The values below are calculated with MACE-MPA-0 in MACE 0.3.16 and cover the maximum zone-centre phonon frequency without LO shift, elastic constant C33 and elastic constant C11 of 8 crystals that contain lithium. Only the mean atomic mass derives from the formula itself, not from the calculations.

| crystal | structure | max. phonon at Γ, no LO shift (cm⁻¹) | C33 (GPa) | mean atomic mass (u) | C11 (GPa) |
|---|---|---|---|---|---|
| Ca2Li2Mg2O5 | P-3m1 | 572 | 232.4 | 20.24 | 212.1 |
| K3LiCr2O8 | P-3m1 | 964 | 83.0 | 25.44 | 50.2 |
| SrLi2MgAsPO8 | P3 | 1013 | 148.8 | 25.69 | 151.6 |
| Li2TaPO6 | R3 | 863 | 330.4 | 32.18 | 299.8 |
| Li2Ag | R3m | 323 | 55.7 | 40.58 | 48.2 |
| LiTaNbAgO6 | R3 | 865 | 179.5 | 48.47 | 180.6 |
| LiGaAsI | R3m | 377 | 44.7 | 69.62 | 64.7 |
| LiTa2AgSe6 | R3 | 257 | 72.7 | 95.05 | 57.0 |

The data show a broad trend in which the elastic constant C33 is higher where the elastic constant C11 is higher. The tendency does not hold for LiGaAsI and K3LiCr2O8. With an elastic constant C11 of 64.7 GPa, LiGaAsI exceeds K3LiCr2O8 (50.2 GPa) in this respect, but its elastic constant C33 of 44.7 GPa is lower than that of K3LiCr2O8, which is 83.0 GPa. The mean elastic constant C11 is 178.9 GPa among the 5 crystals that contain oxygen and 56.6 GPa among the others. Whether each of these crystals can actually be made lies outside what these calculations show, and some exist only on paper.